For 9 crystals of space group Pmmn that contain nickel, we calculated the mean nearest-neighbour distance and lattice parameter c with PBEsol, running SIESTA 5.4.2. Here is what came out.

```
crystal	mean nearest-neighbour distance (Å)	c (Å)
NiCu	2.4587	4.2950
TaNi3	2.5015	4.4897
FeNi3	2.4537	4.2884
NiSi	2.3397	4.6909
TiNiSi2	2.3788	4.8547
Ni3Sb	2.5561	4.5028
Ni3Mo	2.4839	4.4055
AlNi	2.4669	4.0569
NbNi3	2.5005	4.4922
```

We see no clear relation between the mean nearest-neighbour distance and the lattice parameter c in this table. None of the other crystals reaches the lattice parameter c of TiNiSi2, which is 4.8547 Å, and none goes below that of AlNi, which is 4.0569 Å.